PET-OMat-S calculations in UPET 0.3.1 gave the distance to the site's neighbours, change in volume per atom and substitution energy listed here for 14 lead-doped crystals.

\begin{tabular}{lrrrrr}
\hline
crystal & crystal structure & defect & mean distance to neighbours (Å) & change in volume (\%) & substitution energy (eV) \\
\hline
AlGaIn2As2P2 & Fmm2 & Pb-doped, cell of 32 atoms & 2.724 & 2.54 & 1.8 \\
Sc2GaInO6 & R3 & Pb-doped, cell of 40 atoms & 2.288 & 3.05 & 3.1 \\
CaCuP & P6\_3/mmc & Pb-doped, cell of 24 atoms & 2.667 & 6.03 & 2.5 \\
GaAlAs2 & Cm & Pb-doped, cell of 24 atoms & 2.738 & 3.32 & 1.8 \\
TiAl2 & I4\_1/amd & Pb-doped, cell of 24 atoms & 2.930 & 2.94 & 1.7 \\
Cu3AsS4 & Pmn2\_1 & Pb-doped, cell of 32 atoms & 2.828 & 4.80 & 0.6 \\
In4BSb3As2 & R3m & Pb-doped, cell of 30 atoms & 2.913 & 0.96 & 0.6 \\
NbAu3Te4 & P-43m & Pb-doped, cell of 32 atoms & 3.050 & 5.25 & 0.7 \\
In2Si2O7 & C2/m & Pb-doped, cell of 33 atoms & 2.400 & 2.16 & 2.0 \\
TiTaAl2 & C2/m & Pb-doped, cell of 36 atoms & 2.941 & 1.49 & 2.0 \\
Mg2ScGa3O8 & Cm & Pb-doped, cell of 28 atoms & 2.203 & 6.22 & 4.3 \\
Co2NiS4 & I4\_1/amd & Pb-doped, cell of 28 atoms & 2.629 & 5.76 & 2.2 \\
LiPd3 & Cu3Au type & Pb-doped, cell of 32 atoms & 2.838 & 3.08 & 0.4 \\
PdPtGe & Amm2 & Pb-doped, cell of 27 atoms & 2.744 & 3.11 & 1.9 \\
\hline
\end{tabular}

Distance to the site's neighbours and substitution energy mostly run opposite: a larger distance to the site's neighbours usually comes with a lower substitution energy. Pb-doped TiTaAl2 goes against this: its distance to the site's neighbours is larger than that of Pb-doped Cu3AsS4 (2.941 Å against 2.828 Å), yet its substitution energy is higher (2.0 eV against 0.6 eV). Pb-doped NbAu3Te4 also deviates. Its distance to the site's neighbours of 3.050 Å is larger than the 2.838 Å of Pb-doped LiPd3, but its substitution energy of 0.7 eV is higher than the 0.4 eV of Pb-doped LiPd3. The substitution energy averages 3.1 eV among the 3 crystals that contain oxygen and 1.5 eV among the rest. Pb-doped Mg2ScGa3O8 tops the table in substitution energy with 4.3 eV, while Pb-doped LiPd3 is at the bottom with 0.4 eV.